Table of Young's modulus, lattice parameter a and elastic constant C11: crystals of the Cu3Au type that contain germanium

The table below lists the Young's modulus, lattice parameter a and elastic constant C11 of 7 crystals of the Cu3Au type that contain germanium, which I calculated with PBEsol in VASP.

| crystal | Young's modulus (GPa) | a (Å) | C11 (GPa) |
|---|---|---|---|
| Ni3Ge | 256.77 | 3.5259 | 313.91 |
| Co3Ge | 215.59 | 3.5155 | 227.77 |
| Fe3Ge | 197.08 | 3.5838 | 259.70 |
| Mn3Ge | 185.30 | 3.5935 | 245.39 |
| Pt3Ge | 155.90 | 3.9149 | 299.76 |
| LaGe3 | 114.57 | 4.3780 | 124.86 |
| NaGe3 | 50.38 | 4.2282 | 77.52 |

- Ni3Ge has the highest Young's modulus in the table, 256.77 GPa, and NaGe3 has the lowest Young's modulus, 50.38 GPa.
- On the whole, the Young's modulus is lower where the lattice parameter a is larger.
- One pair that does not fit is Ni3Ge (lattice parameter a 3.5259 Å, Young's modulus 256.77 GPa) and Co3Ge (lattice parameter a 3.5155 Å, Young's modulus 215.59 GPa). The lattice parameter a of Ni3Ge is larger, and still its Young's modulus is higher.